For 14 crystals of three elements the table gives elastic constant C13, formation energy, elastic constant C44 and shear modulus. The numbers were calculated with PET-OMat-S, run in UPET.

```
crystal            C13 (GPa)  formation energy (eV/atom)  C44 (GPa)  shear modulus (GPa)
RbKSr6 (P-6m2)             2                        0.11        3.9                 4.30
K5Sr2Bi3 (I4/mmm)          9                       −0.53        8.7                 8.38
Tl2GeTe (I-42d)           22                        0.05       19.5                13.85
CuPd3Sn4 (P-3m1)          82                       −0.39       47.4                19.80
CdSnS2 (R-3m)             47                       −0.45       23.6                22.26
RbGa6Au4 (P-6m2)          50                       −0.26       27.2                22.45
FeCo2Pd2 (R3m)           120                        0.04       12.9                27.34
FeCu5Sn6 (R-3)            45                        0.02       41.6                29.27
AlGa7Sb8 (P-4m2)          32                       −0.14       37.4                29.63
VCrBi2 (P-3m1)            58                        0.39       61.8                31.03
Fe2Co2Pd3 (I4mm)         145                       −0.02       89.9                61.66
TaNiSi4 (R-3m)            92                       −0.21       85.2                63.23
FeCo2Pd4 (R-3m)           95                        0.04       61.0                68.23
NbMoSi (P-62m)           146                       −0.53      128.6               112.11
```

In this table, formation energy and elastic constant C13 show no clear relation.